**Table of electron affinity and minimum direct gap: films that contain phosphorus**

I computed the electron affinity and minimum direct gap for 17 films that contain phosphorus with r2SCAN, using VASP, and collect the results in the following table.

| crystal | crystal structure | film | electron affinity (eV) | minimum direct gap (eV) |
|---|---|---|---|---|
| Al2AsP(11-20) | R3m | 5.9 Å | 5.0 | 0.63 |
| Al2GaAs2P(010) | Imm2 | 5.9 Å | 4.8 | 0.94 |
| Ga6Sb2AsP3(100) | C2 | 6.1 Å | 4.7 | 0.69 |
| Ga2PN(11-20) | R3m | 5.3 Å | 4.4 | 1.09 |
| InBP2(11-20) | P3m1 | 3.6 Å | 4.3 | 1.10 |
| Al2In2P3N(11-20) | P3m1 | 5.8 Å | 4.2 | 1.37 |
| Al4GaAsP4(11-20) | R3m | 7.8 Å | 4.2 | 1.85 |
| Al2In2BP5(010) | Cm | 7.7 Å | 4.1 | 1.59 |
| AlGa3As2P2(010) | Cm | 7.9 Å | 4.1 | 1.84 |
| GaP(11-20) | wurtzite | 3.8 Å | 3.8 | 2.31 |
| Ga5As2P3(100) | C2 | 13.1 Å | 3.7 | 1.41 |
| Al3GaP2N2(11-20) | P3m1 | 7.0 Å | 3.7 | 1.82 |
| AlGaAsP(11-20) | P3m1 | 3.9 Å | 3.7 | 2.36 |
| AlGa2In2P5(11-20) | R3m | 4.0 Å | 3.6 | 2.39 |
| Al2In3As3P2(010) | Cm | 4.1 Å | 3.6 | 2.31 |
| InP(11-20) | wurtzite | 4.2 Å | 3.5 | 2.32 |
| CaCd2P2(11-20) | P-3m1 | 8.6 Å | 3.4 | 1.09 |

The electron affinity and the minimum direct gap tend to move in opposite directions: where the electron affinity is larger, the minimum direct gap is mostly smaller. One counterexample is Al4GaAsP4(11-20) compared with CaCd2P2(11-20). Its electron affinity is larger (4.2 eV versus 3.4 eV), while its minimum direct gap is larger (1.85 eV versus 1.09 eV). The electron affinity ranges from 3.4 eV for CaCd2P2(11-20) up to 5.0 eV for Al2AsP(11-20).